**Outward shift of the neighbours and defect formation energy calculated for point defects in crystals that contain arsenic**

VASP calculations at the r2SCAN level were carried out for 17 point defects in crystals that contain arsenic, and the resulting outward shift of the neighbours and defect formation energy are tabulated below.

| crystal | crystal structure | defect | mean outward shift of neighbours (Å) | defect formation energy (eV) |
|---|---|---|---|---|
| AlIn4As5 | Imm2 | Al-on-In antisite (site 1 of 2), cell of 30 atoms | -0.145 | -0.422 |
| Al5InAs6 | Cm | As vacancy (site 6 of 6), cell of 23 atoms | -0.114 | 4.264 |
| BAs | – | B vacancy, sheet, cell of 31 atoms | -0.096 | 2.945 |
| Ca3Ag3AsP2 | P-6 | P vacancy (next to 6 Ag and 3 Ca), cell of 26 atoms | -0.074 | 2.384 |
| Al3In2Sb3As2 | Cm | As-on-In antisite (next to 4 Sb), cell of 30 atoms | -0.024 | 1.448 |
| AlIn5As6 | P3m1 | Al-on-As antisite (site 4 of 6), cell of 36 atoms | 0.016 | 2.628 |
| MgBe2As2 | P-3m1 | Be vacancy, cell of 44 atoms | 0.038 | 1.326 |
| Al3As2P | Imm2 | As-on-P antisite, cell of 30 atoms | 0.061 | 0.232 |
| Al4As3P | Pmm2 | As-on-P antisite, cell of 32 atoms | 0.061 | 0.211 |
| Na6AsPS8 | P-4 | As-on-S antisite (next to 1 P), cell of 32 atoms | 0.063 | 2.461 |
| Al7Sb6As | R3m | Al vacancy (site 2 of 7), cell of 41 atoms | 0.076 | 3.534 |
| Al8SbAs7 | Pm | Al-on-As antisite (site 6 of 7), cell of 32 atoms | 0.099 | 4.061 |
| Ga2SbAs | P-4m2 | As-on-Ga antisite, cell of 32 atoms | 0.113 | 1.779 |
| Sb2AsS2 | C2/m | Sb-on-As antisite, cell of 30 atoms | 0.115 | 0.157 |
| MgSiAs2 | I-42d | Mg-on-Si antisite, cell of 32 atoms | 0.200 | 1.259 |
| Ga3Sb2As | I-4m2 | Sb-on-Ga antisite (next to 4 Sb), cell of 30 atoms | 0.264 | 2.276 |
| AlInSbAs | R3m | Sb-on-Al antisite, cell of 28 atoms | 0.276 | 2.352 |

The defect formation energy and the outward shift of the neighbours do not appear to be related in any clear way here. Averaged over the 7 crystals that contain antimony, the outward shift of the neighbours is 0.131 Å. For the other crystals the average is 0.001 Å. The energies listed are for neutral defects, the atoms being exchanged with the pure elements.